### Calculated bulk modulus and maximum zone-centre phonon frequency without LO shift of crystals of two elements

We calculated the bulk modulus and maximum zone-centre phonon frequency without LO shift of 9 crystals of two elements with CHGNet 0.3.0, using the chgnet package. The values are collected below.

| crystal | bulk modulus (GPa) | max. phonon at Γ, no LO shift (cm⁻¹) |
|---|---|---|
| PbTe (rock salt) | 35 | 27 |
| Mg2Sn (antifluorite) | 38 | 167 |
| LaAs (rock salt) | 73 | 64 |
| MgO (rock salt) | 127 | 346 |
| AlNi (CsCl type) | 159 | 145 |
| Si3N4 (P6_3/m) | 192 | 939 |
| TiO2 (P4_2/mnm) | 197 | 797 |
| SiO2 (P4_2/mnm) | 208 | 856 |
| AlN (rock salt) | 216 | 287 |

Si3N4 has the highest maximum zone-centre phonon frequency without LO shift, at 939 cm⁻¹. PbTe has the lowest, at 27 cm⁻¹. The maximum zone-centre phonon frequency without LO shift mostly follows the bulk modulus. A crystal whose bulk modulus is higher usually also has a higher maximum zone-centre phonon frequency without LO shift. AlN and Si3N4 break the pattern. AlN has the higher bulk modulus, 216 GPa to 192 GPa, but its maximum zone-centre phonon frequency without LO shift is lower, 287 cm⁻¹ to 939 cm⁻¹.